# Computed values for crystals that contain aluminium: minimum direct gap, effective hole mass, mean nearest-neighbour distance and density

For 10 crystals that contain aluminium, the minimum direct gap, effective hole mass, mean nearest-neighbour distance and density were calculated with r2SCAN, using VASP 6.6.1, and are collected in the table below.

| crystal | structure | minimum direct gap (eV) | hole mass (mₑ) | mean nearest-neighbour distance (Å) | density (g/cm³) |
|---|---|---|---|---|---|
| Al5B2N7 | R3m | 4.4 | 0.8 | 1.7441 | 3.3 |
| LiAlSe2 | R3m | 1.3 | 0.7 | 2.3575 | 3.5 |
| Sc3AlN4 | Imm2 | 2.3 | 0.4 | 2.0502 | 3.6 |
| CaAlSbO | P6_3mc | 1.8 | 0.3 | 2.1472 | 3.9 |
| Al2InAs2P | I-4m2 | 1.7 | 0.2 | 2.4585 | 4.1 |
| YScAl2N4 | P4mm | 0.6 | 0.4 | 1.9875 | 4.6 |
| AlGa3As3P | Amm2 | 1.4 | 0.2 | 2.4109 | 4.6 |
| YSc2AlN4 | C2/m | 1.7 | 0.4 | 2.1977 | 4.7 |
| TaNbAl2O8 | Cm | 4.3 | 2.8 | 1.8607 | 5.4 |
| ZrAl2PbO6 | I-42m | 3.1 | 0.8 | 1.9952 | 7.2 |

The mean nearest-neighbour distance ranges from 1.7441 Å for Al5B2N7 to 2.4585 Å for Al2InAs2P. There is a general trend in the table. When the mean nearest-neighbour distance is larger, the effective hole mass is in most cases smaller. The trend does not hold for LiAlSe2 and Sc3AlN4. Although LiAlSe2 has the larger mean nearest-neighbour distance, 2.3575 Å compared with 2.0502 Å, its effective hole mass of 0.7 mₑ is larger than that of Sc3AlN4, 0.4 mₑ.